For each of 15 point defects in crystals that contain titanium, the table gives the defect formation energy, maximum shift of a host atom and density of states near the Fermi level as calculated with PBE in the unnamed code.

```
crystal     crystal structure                                               defect  defect formation energy (eV)  max. shift of a host atom (Å)  DOS within 0.4 eV of the Fermi level (states/eV per atom)
TiAl6Mo                  C2/m                     O interstitial, cell of 25 atoms                        −1.821                          0.211                                                        0.4
TiVCo2Si2              Pmn2_1                   Ti-on-V antisite, cell of 24 atoms                        −0.666                          0.050                                                        0.8
TiW2B6                   R-3m                          W vacancy, cell of 35 atoms                        −0.620                          0.128                                                        0.4
HfTi3CN3                  R3m                  Ti-on-Hf antisite, cell of 32 atoms                        −0.125                          0.046                                                        0.4
Ti2TaVSi4                Pmm2                   Ta-on-V antisite, cell of 32 atoms                         0.048                          0.140                                                        0.6
LiTiO2               I4_1/amd                  Li-on-Ti antisite, cell of 32 atoms                         0.051                          0.180                                                        0.3
ZrTiN2                   R-3m                  Ti-on-Zr antisite, cell of 32 atoms                         0.126                          0.064                                                        0.4
MgTiSnTe4                   –           Sn-on-Mg antisite, sheet, cell of 28 atoms                         0.612                          0.163                                                        0.5
HfTi2N3                  P2/m           Ti vacancy (site 1 of 3), cell of 23 atoms                         2.414                          0.131                                                        0.3
ZrTi3N4                  Cmmm  N vacancy (next to 4 Ti and 2 Zr), cell of 31 atoms                         2.648                          0.099                                                        0.4
Ti2HgC2                  P4mm                   C-on-Hg antisite, cell of 40 atoms                         2.680                          0.390                                                        0.4
TiW2                     Cmmm            W vacancy (site 3 of 3), cell of 35 atoms                         3.219                          0.102                                                        1.0
Hf2TiNb3N6               P3m1                         Ti vacancy, cell of 47 atoms                         3.438                          0.092                                                        0.3
Zr2HfTiSi4                 Pm                    Si interstitial, cell of 33 atoms                         3.795                          0.430                                                        0.4
TiB                      Pnma                         Ti vacancy, cell of 31 atoms                         5.020                          0.095                                                        0.6
```

The maximum shift of a host atom does not follow the defect formation energy in any clear way here. Values of defect formation energy range from −1.821 eV for the O interstitial in TiAl6Mo to 5.020 eV for the Ti vacancy in TiB. All defects are neutral. Their energies refer to atoms exchanged with the pure elements.